### Crystals that contain cadmium and their computed volume per atom and formation energy

The table below lists 7 crystals that contain cadmium together with their volume per atom and formation energy, all of which were calculated with SevenNet-0 in SevenNet 0.13.0.

| crystal | volume per atom (Å³) | formation energy (eV/atom) |
|---|---|---|
| Ti2ZnCdO6 (R3) | 11.445 | -2.356 |
| CdTiO3 (R-3) | 12.283 | -2.308 |
| ZnCdF4 (I4_1/amd) | 12.219 | -2.137 |
| Mg2Cd3O5 (Imm2) | 15.019 | -1.666 |
| CdSnTeSe (Ima2) | 29.752 | -0.338 |
| CdSiP2 (R3m) | 22.257 | -0.058 |
| TaCd3 (Cu3Au type) | 20.105 | 0.290 |

The two ends of the table in volume per atom are CdSnTeSe, with 29.752 Å³, and Ti2ZnCdO6, with 11.445 Å³, the former having the largest volume per atom and the latter the smallest volume per atom. A general trend links the two properties, in that a higher formation energy usually comes with a larger volume per atom. TaCd3 and CdSnTeSe run against this tendency. TaCd3 has the higher formation energy (0.290 eV/atom against -0.338 eV/atom), while its volume per atom of 20.105 Å³ is smaller than the 29.752 Å³ of CdSnTeSe. A mean volume per atom of 12.916 Å³ is found for the 3 crystals that contain oxygen, against 21.083 Å³ for all the rest.